**Crystals of four elements: transverse speed of sound, elastic constant C44 and minimum optical phonon frequency**

This table covers 17 crystals of four elements. Its columns give the transverse speed of sound, elastic constant C44 and minimum optical phonon frequency. The numbers come from PBEsol calculations run in VASP 6.6.1.

```
crystal      structure  transverse speed of sound (km/s)  C44 (GPa)  min. optical phonon at Γ (cm⁻¹)
ZnHg2Te2S         P3m1                               1.5         14                               18
SrLi4Se2I2      P4/mmm                               1.7          7                               22
Zn5CdTe5S         P3m1                               1.9         18                               24
GaHgSbSe           R3m                               1.8         21                               29
SnPb4Se3S2        R-3m                               2.0         50                               34
MgZnCd2O4          R3m                               2.2         20                               35
MgSnPbTe3         P3m1                               1.9         34                               52
Al4As2PN           R3m                               3.1         34                               54
LiGeBSe4           I-4                               2.0         26                               69
InNi2AuBi         P3m1                               1.8         43                               78
Zr4CoIr3Sb4      P-43m                               2.7         76                              102
ScGaInN3          P3m1                               3.9         96                              111
MgZnSn2O6           R3                               3.2         51                              126
LiMgPdSn         F-43m                               2.5         70                              130
TaNb2CN2         P-6m2                               4.4        179                              134
Mg6WSO12           R-3                               4.2         84                              149
Ti2NbC2N          I4mm                               5.8        182                              210
```

There is a tendency in the table. Crystals with a higher transverse speed of sound generally show a higher minimum optical phonon frequency. It holds for most crystals, but not necessarily for all. Not every crystal follows this trend. Compare SnPb4Se3S2 with InNi2AuBi. SnPb4Se3S2 has the higher transverse speed of sound of the two, 2.0 km/s against 1.8 km/s. Yet its minimum optical phonon frequency is lower, 34 cm⁻¹ against 78 cm⁻¹. Some crystals contain nitrogen. There are 4 of them. On average, their transverse speed of sound is 4.3 km/s. For the others, the average is 2.3 km/s. Which crystal has the highest transverse speed of sound? The answer is Ti2NbC2N, with 5.8 km/s. The lowest transverse speed of sound is found for ZnHg2Te2S, with 1.5 km/s.

Not every crystal here has been made. Some exist only on paper, and calculations of this kind cannot tell us which ones can be.